# Calculated transverse speed of sound and mean nearest-neighbour distance of crystals of space group Pm-3m

The transverse speed of sound and mean nearest-neighbour distance were calculated for 10 crystals of space group Pm-3m. The method is MACE-MPA-0. The program is MACE. Note on the mean atomic mass: it is taken from the formula. It was not calculated.

| crystal | transverse speed of sound (km/s) | mean atomic mass (u) | mean nearest-neighbour distance (Å) |
|---|---|---|---|
| Sc4C3N | 4.511 | 28.73 | 2.3266 |
| AlCo3C | 3.785 | 43.16 | 2.0134 |
| Sr3NiO4 | 3.499 | 48.19 | 2.5132 |
| Sc3SnB | 3.737 | 52.88 | 2.5114 |
| Cd4SO3 | 2.388 | 66.21 | 2.4840 |
| Ca3BiN | 2.870 | 68.64 | 2.6643 |
| AlIn3Se4 | 1.779 | 85.92 | 2.9175 |
| LaNd3S4 | 2.546 | 87.48 | 2.8928 |
| Ta4Si3C | 2.967 | 102.51 | 2.4573 |
| Yb3SnO | 2.353 | 130.77 | 2.5937 |

The largest value of the transverse speed of sound is 4.511 km/s, for Sc4C3N. The smallest is 1.779 km/s, for AlIn3Se4. Crystals with a higher mean atomic mass mostly have a lower transverse speed of sound. The tendency does not hold for Ta4Si3C and Cd4SO3. The mean atomic mass of Ta4Si3C is higher (102.51 u, against 66.21 u for Cd4SO3). Its transverse speed of sound is higher (2.967 km/s, against 2.388 km/s). Mean transverse speed of sound of the 3 crystals that contain carbon: 3.754 km/s. Mean transverse speed of sound of the others: 2.739 km/s.